Below are band gap and net spin moment per atom for 7 crystals of space group P-3m1 that contain oxygen. The values come from PBE calculations run in CP2K 2026.2. Geometries were taken from PBEsol relaxations done before these calculations.

| crystal | band gap (eV) | net moment per atom (μB) |
|---|---|---|
| Sr2MnGeO6 | 1.70 | 0.30 |
| Sr2MnSiO6 | 1.51 | 0.30 |
| Sr2MnSnO6 | 1.71 | 0.30 |
| Sr2MnPbO6 | 0.71 | 0.30 |
| BaMoP2O8 | 0.00 | 0.17 |
| Ba3RuSn2O9 | 0.00 | 0.13 |
| Ba3SrRu2O9 | 0.00 | 0.00 |

Net spin moment per atom and band gap tend to rise together. A larger net spin moment per atom usually comes with a larger band gap. No steady trend in band gap appears down the group: Sr2MnSiO6 1.51 eV, Sr2MnGeO6 1.70 eV, Sr2MnSnO6 1.71 eV, Sr2MnPbO6 0.71 eV.